A table of work function, density of states near the Fermi level and surface energy for films that contain vanadium

For 15 films that contain vanadium, the following table gives the work function, density of states near the Fermi level and surface energy as calculated with PBEsol in GPAW 26.7.0.

| crystal | crystal structure | film | work function (eV) | DOS within 0.2 eV of the Fermi level (states/eV per atom) | surface energy (J/m²) |
|---|---|---|---|---|---|
| VW3Si6Ge2(100) | C2/m | 7.9 Å | 4.449 | 0.639 | 2.3 |
| V2N(110) | I4_1/amd | 4.2 Å | 3.751 | 1.178 | 3.1 |
| ScVGe4(110) | F222 | 8.7 Å | 4.106 | 0.695 | 1.4 |
| TaVH(010) | Cm | 4.8 Å | 3.686 | 1.053 | 2.9 |
| VWN2(100) | Imm2 | 4.2 Å | 4.171 | 0.895 | 3.2 |
| VNi3(100) | I4/mmm | 3.5 Å | 4.939 | 1.531 | 3.0 |
| VGaGe2(11-20) | P3m1 | 8.2 Å | 4.486 | 0.463 | 0.4 |
| VN(11-20) | WC type | 9.5 Å | 4.147 | 0.535 | 3.7 |
| VP(10-10) | NiAs type | 5.3 Å | 4.923 | 0.968 | 1.9 |
| Ta2VC3(010) | Immm | 10.9 Å | 3.911 | 0.447 | 1.7 |
| V3B4(100) | Immm | 4.4 Å | 4.753 | 0.572 | 4.2 |
| TaVP2(100) | Imm2 | 4.8 Å | 4.691 | 1.099 | 3.0 |
| TiVSi2(010) | Cmmm | 4.2 Å | 3.923 | 0.827 | 1.4 |
| V2ZnAl(110) | P4/mmm | 5.5 Å | 4.300 | 1.098 | 2.1 |
| VCo2Sn(110) | Heusler | 4.2 Å | 4.708 | 1.277 | 1.6 |

Of all the crystals in the table, VNi3(100) has the largest work function at 4.939 eV, while TaVH(010) has the smallest work function at 3.686 eV. In this table, the density of states near the Fermi level and the work function show no clear relation to each other.